Computed electron affinity, minimum direct gap and ionisation energy for a set of sheets that contain selenium

We report the electron affinity, minimum direct gap and ionisation energy of 9 sheets that contain selenium. Every value results from a calculation with LAK in VASP 6.6.1. The geometries stem from an earlier relaxation at the PBE+D3(BJ) level.

<table>
<tr><th>crystal</th><th>form</th><th>electron affinity (eV)</th><th>minimum direct gap (eV)</th><th>ionisation energy (eV)</th></tr>
<tr><td>ZrSn3Se8</td><td>2 layers</td><td>5.6</td><td>0.8</td><td>6.367</td></tr>
<tr><td>GeSn2Se6</td><td>3 layers</td><td>5.3</td><td>1.0</td><td>6.155</td></tr>
<tr><td>ZrHfSeS3</td><td>2 layers</td><td>5.2</td><td>1.3</td><td>6.425</td></tr>
<tr><td>Bi2TeSe2</td><td>turned 180°, Se over Te</td><td>4.4</td><td>1.3</td><td>5.706</td></tr>
<tr><td>SnSe2</td><td>3 layers</td><td>5.0</td><td>1.5</td><td>6.286</td></tr>
<tr><td>MoSe2</td><td>4 layers</td><td>4.0</td><td>1.6</td><td>5.098</td></tr>
<tr><td>WSe2</td><td>2 layers</td><td>3.6</td><td>1.8</td><td>5.072</td></tr>
<tr><td>HfSe2</td><td>4 layers</td><td>4.9</td><td>1.9</td><td>5.839</td></tr>
<tr><td>GaSe</td><td>2 layers</td><td>3.6</td><td>2.4</td><td>5.796</td></tr>
</table>

The electron affinity and the ionisation energy follow a common trend: where the electron affinity is larger, the ionisation energy is usually higher too. Compared with GaSe, MoSe2 has a larger electron affinity (4.0 eV against 3.6 eV), yet a lower ionisation energy (5.098 eV against 5.796 eV), contrary to the trend. The 3 crystals that contain tin have a mean electron affinity of 5.3 eV, and the remaining ones a mean electron affinity of 4.3 eV.